**Maximum atomic spin moment and density of states near the Fermi level of films that contain cobalt: calculated values**

We calculated the maximum atomic spin moment and density of states near the Fermi level of 13 films that contain cobalt with LDA, using VASP, and collected the results in the table below. All calculations used structures previously relaxed with PBE.

| crystal | crystal structure | film | max. spin moment of an atom (μB) | DOS within 0.2 eV of the Fermi level (states/eV per atom) |
|---|---|---|---|---|
| Fe2CoNi(100) | Imm2 | 7.4 Å | 2.9 | 1.051 |
| Fe3Co(010) | Cmmm | 6.0 Å | 2.7 | 1.046 |
| LaCoSi(100) | P4/nmm | 10.1 Å | 0.0 | 0.602 |
| BaCoNiAs2(100) | I-4m2 | 8.1 Å | 0.0 | 0.740 |
| FeCoPd2(110) | Pmmm | 8.8 Å | 3.0 | 1.113 |
| CaCo2As2(101) | I4/mmm | 11.2 Å | 0.1 | 0.819 |
| Al2GaCo3(100) | – | 8 Å, Ga at the surface | 1.1 | 1.112 |
| Al2CoNi(110) | P4/mmm | 10.2 Å | 0.0 | 0.612 |
| Fe2CoPt(010) | Immm | 6.4 Å | 2.8 | 1.166 |
| MnFe3Co(0001) | – | 8 Å, Mn at the surface | 3.6 | 1.395 |
| CoSi(110) | – | 10 Å, Co at the surface | 0.4 | 0.790 |
| Co3Ir2Si5(110) | – | 10 Å, Ir at the surface | 0.4 | 0.645 |
| Al2Co3Si(100) | – | 8 Å, Si at the surface | 0.9 | 1.096 |

The data showed a general tendency for the density of states near the Fermi level to be higher where the maximum atomic spin moment was larger. One deviation concerned Fe2CoNi(100) and Al2GaCo3(100). Although Fe2CoNi(100) had the larger maximum atomic spin moment, with 2.9 μB against 1.1 μB, its density of states near the Fermi level (1.051 states/eV per atom) was lower than that of Al2GaCo3(100) (1.112 states/eV per atom). The mean maximum atomic spin moment was 3.0 μB among the 5 crystals that contain iron and 0.4 μB among the others.